### Results table: band gaps of crystals of space group R3m

Below are 11 crystals of space group R3m with their band gaps, as calculated using CP2K with PBE. Relaxation of the crystal structures had been carried out with PBEsol beforehand. No calculation is behind the mean atomic mass. It is fixed by the formula.

```
crystal,band gap (eV),mean atomic mass (u)
In2SbP,0.0,95.6
BaHfN2,1.7,86.0
Ga5Sb2As3,0.0,81.7
Zr2Hf3CN4,0.0,78.6
Ga3AlAs4,0.7,67.0
SrSnS3,0.4,60.5
AlGa2In2P5,0.9,55.1
Al2In3P4N,0.0,53.6
K2TaNbO6,2.0,44.8
SrTiO3,2.0,36.7
SrCa3Al6O13,3.8,25.1
```

By and large, mean atomic mass decreases as band gap increases across these crystals. Compare BaHfN2 with Al2In3P4N. The band gap of BaHfN2 is larger (1.7 eV against 0.0 eV), yet its mean atomic mass (86.0 u) is higher than that of Al2In3P4N (53.6 u). Mean band gap: 2.6 eV for the 3 crystals that contain oxygen, 0.5 eV for all others.